The table below lists the calculated band gaps of 12 crystals that contain lutetium, obtained with SCAN in VASP 6.6.1. All geometries come from an earlier relaxation with r2SCAN. Only the mean atomic mass was obtained without calculation, simply from the formula.

```
crystal	mean atomic mass (u)	band gap (eV)
Lu2ScNbO7 (Cm)	54.5	4.5
LuPtSn (P-62m)	162.9	0.0
LuYO3 (P3m1)	62.4	4.7
Lu2Si2O7 (C2/m)	47.1	5.2
LuOs2Si2 (I4/mmm)	122.3	0.0
LuNbPb2O6 (P4/mmm)	77.8	0.9
NaLuRhSb (F-43m)	105.7	0.0
LuYSc2O6 (R32)	45.0	4.1
LuScTi2O7 (C2/m)	38.9	4.2
LuPt5 (P6/mmm)	191.7	0.0
LiLuRhSb (F-43m)	101.6	0.6
Ba2LuCu3O6 (P4/mmm)	61.4	0.0
```

Mean atomic mass and band gap tend to move in opposite directions here, a higher mean atomic mass mostly coming with a smaller band gap. Against the tendency, LuYO3 combines a higher mean atomic mass than LuYSc2O6 (62.4 u against 45.0 u) with a band gap that is larger (4.7 eV against 4.1 eV). Averaged over the 7 crystals that contain oxygen, the band gap comes to 3.4 eV, compared with 0.1 eV for the rest.